This section reports the density and volume per atom of 14 crystals that contain germanium. The values were computed at the SevenNet-0 level using SevenNet 0.13.0. Unlike the other columns, the mean atomic mass comes from the formula alone.

| crystal | structure | density (g/cm³) | volume per atom (Å³) | mean atomic mass (u) |
|---|---|---|---|---|
| Ba2GeTe3 | P-3m1 | 5.37 | 37.61 | 121.68 |
| MnCu2GeTe4 | I-42m | 5.60 | 28.36 | 95.63 |
| W3Si4Ge2 | C2/m | 10.44 | 14.30 | 89.90 |
| Si2Ge3Sn | I-4m2 | 4.51 | 24.10 | 65.46 |
| HfCo2Si4Ge | Pm | 6.69 | 14.94 | 60.17 |
| ScNiGe | P-62m | 6.25 | 15.61 | 58.76 |
| Si3Ge5 | P3m1 | 4.17 | 22.29 | 55.93 |
| Hf2SiGeO8 | I-4m2 | 7.09 | 11.43 | 48.81 |
| Mn2Al2SiGe | P4mm | 5.08 | 14.42 | 44.09 |
| Mg10GeBi | C2 | 3.17 | 22.90 | 43.72 |
| GeSnO4 | I4_1md | 6.31 | 11.20 | 42.56 |
| Si11Ge3 | Imm2 | 2.97 | 21.03 | 37.63 |
| SiGeO4 | Pmmm | 5.14 | 8.87 | 27.45 |
| GeC2O6 | C222 | 3.31 | 10.73 | 21.41 |

The volume per atom ranges from 8.87 Å³ for SiGeO4 to 37.61 Å³ for Ba2GeTe3. A higher mean atomic mass usually goes together with a larger volume per atom in this table.

W3Si4Ge2 and Mg10GeBi run against this tendency. W3Si4Ge2 has the higher mean atomic mass (89.90 u against 43.72 u), yet its volume per atom is smaller (14.30 Å³ against 22.90 Å³). The 4 crystals that contain oxygen have a mean volume per atom of 10.56 Å³. For the others, the mean is 21.56 Å³.